### A survey of density, volume per atom and formation energy in crystals that contain oxygen

For 9 crystals that contain oxygen we collect here the density, volume per atom and formation energy, obtained from calculations with SevenNet-0 in SevenNet. Unlike the other columns, the mean atomic mass is not calculated but read off from the formula. These results say nothing about whether the crystals can all be made. Some of them exist only on paper.

| crystal | density (g/cm³) | volume per atom (Å³) | mean atomic mass (u) | formation energy (eV/atom) |
|---|---|---|---|---|
| ZrHfTi2O8 (I-4m2) | 5.4 | 12.567 | 41.1 | −3.187 |
| Ba4ZrTi2SnO12 (Pmm2) | 6.0 | 14.376 | 52.3 | −2.956 |
| ZrHfSiGeO8 (Pmmm) | 6.2 | 11.116 | 41.5 | −2.612 |
| AlGaO3 (R-3) | 5.1 | 9.420 | 28.9 | −2.447 |
| AlPO4 (P-42_1m) | 4.1 | 8.185 | 20.3 | −2.187 |
| SiGeSnO6 (P1) | 3.8 | 15.268 | 35.0 | −1.953 |
| BaBiO3 (R-3) | 7.6 | 17.232 | 78.9 | −1.866 |
| CdSnO3 (R3c) | 7.1 | 13.024 | 55.8 | −1.446 |
| Cs2AgAuO2 (Amm2) | 5.3 | 31.482 | 100.4 | −0.833 |

The density and the mean atomic mass broadly go together: where the density is higher, the mean atomic mass is usually higher as well. Compare ZrHfSiGeO8 with Cs2AgAuO2. Although ZrHfSiGeO8 has the higher density (6.2 g/cm³ versus 5.3 g/cm³), its mean atomic mass of 41.5 u is lower than that of Cs2AgAuO2, which is 100.4 u. The volume per atom explains the result. It is 31.482 Å³ for Cs2AgAuO2 and 11.116 Å³ for ZrHfSiGeO8, and this difference more than makes up for the heavier atoms of Cs2AgAuO2, so Cs2AgAuO2 has the lower density. The density is highest for BaBiO3 (7.6 g/cm³) and lowest for SiGeSnO6 (3.8 g/cm³).